## Calculated density, degree of spin polarisation near the Fermi level, mean nearest-neighbour distance and net spin moment per atom of crystals that contain nitrogen

For 7 crystals that contain nitrogen, VASP calculations at the PBE level give the density, degree of spin polarisation near the Fermi level, mean nearest-neighbour distance and net spin moment per atom shown below.

| crystal | structure | density (g/cm³) | degree of spin polarisation (%) | mean nearest-neighbour distance (Å) | net moment per atom (μB) |
|---|---|---|---|---|---|
| Cu2BrN | P3m1 | 5.50 | 28.1 | 2.05 | 0.176 |
| HfTa2CrN4 | P3m1 | 10.43 | 13.8 | 1.98 | 0.181 |
| Ta2CrN3 | P-6 | 11.68 | 71.5 | 2.06 | 0.201 |
| Zr2HfCrN4 | R3m | 8.73 | 24.9 | 2.21 | 0.243 |
| TlCo3N | Pm-3m | 11.19 | 41.7 | 2.10 | 0.594 |
| Cr4MoN5 | R-3m | 6.73 | 61.0 | 2.08 | 1.037 |
| Sm3InN | Pm-3m | 7.67 | 75.2 | 2.71 | 3.442 |

Mean nearest-neighbour distance ranges from 1.98 Å for HfTa2CrN4 to 2.71 Å for Sm3InN. Crystals with a larger net spin moment per atom mostly have a larger mean nearest-neighbour distance as well. Cr4MoN5 and Zr2HfCrN4 break the pattern. The net spin moment per atom of Cr4MoN5 is larger (1.037 μB against 0.243 μB), but its mean nearest-neighbour distance is smaller (2.08 Å against 2.21 Å).